Using r2SCAN+D4 in VASP 6.6.1, we calculated the density and lattice parameter a of 9 crystals with the fcc structure, and the results are collected in the table below.

| crystal | density (g/cm³) | a (Å) |
|---|---|---|
| Cu | 9.3 | 3.5652 |
| Be | 1.9 | 3.1543 |
| W | 18.9 | 4.0124 |
| Ir | 22.4 | 3.8467 |
| Al | 2.9 | 3.9734 |
| Tc | 11.3 | 3.8508 |
| Ni | 9.4 | 3.4675 |
| Ti | 4.6 | 4.1082 |
| Cs | 1.8 | 7.8685 |

The lattice parameter a spans the range from 3.1543 Å for Be to 7.8685 Å for Cs. There is no obvious pattern linking the lattice parameter a to the density in this set. With a lattice parameter a of 3.8467 Å, Ir nearly matches Tc at 3.8508 Å, yet the two part company on density, with 22.4 g/cm³ and 11.3 g/cm³.